Band gap and ionisation energy for a set of films with (100) faces

Calculations with r2SCAN in VASP 6.6.1 give the band gap and ionisation energy of the 15 films with (100) faces listed here.

```
crystal          crystal structure    film  band gap (eV)  ionisation energy (eV)
CdAg2SiS4(100)               I-42m  13.8 Å          1.079                   6.243
BaZrS3(100)                   Pnma  14.2 Å          1.530                   6.137
Tl2CdGeTe4(100)              I-42m   8.3 Å          1.274                   5.584
Hg5TeSe4(100)                I-4m2   6.6 Å          0.775                   5.320
Mg5Te3Se2(100)                C2/m  13.7 Å          1.756                   5.423
Cu2GeSe3(100)                 Imm2   4.0 Å          0.820                   4.900
CsCSN(100)                    Pnma   4.0 Å          4.950                   6.073
ZnSiN2(100)                 Pna2_1   5.2 Å          2.612                   5.614
Ga2O3(100)                    C2/m  11.9 Å          2.863                   7.319
KAg2AsO4(100)                I-42m  11.8 Å          0.962                   5.455
AlIn2As3(100)                I-4m2   6.3 Å          0.615                   5.224
PbSbS2Br(100)                 C2/m   6.8 Å          0.567                   5.366
Cd3Se2S(100)                  Imm2   8.6 Å          1.881                   6.084
SnO2(100)                     Pbcn   4.7 Å          1.851                   8.239
PaSb2(100)                  P4/nmm   8.6 Å          0.241                   4.532
```

Among these crystals, the ionisation energy is highest for SnO2(100) and lowest for PaSb2(100), at 8.239 eV and 4.532 eV respectively. Crystals with a higher ionisation energy tend to have a larger band gap as well. The trend does not hold everywhere. Compared with ZnSiN2(100), CdAg2SiS4(100) has a higher ionisation energy (6.243 eV against 5.614 eV), but its band gap is smaller (1.079 eV against 2.612 eV). Grouping the table shows a mean ionisation energy of 7.004 eV among the 3 crystals that contain oxygen and of 5.542 eV among the remainder.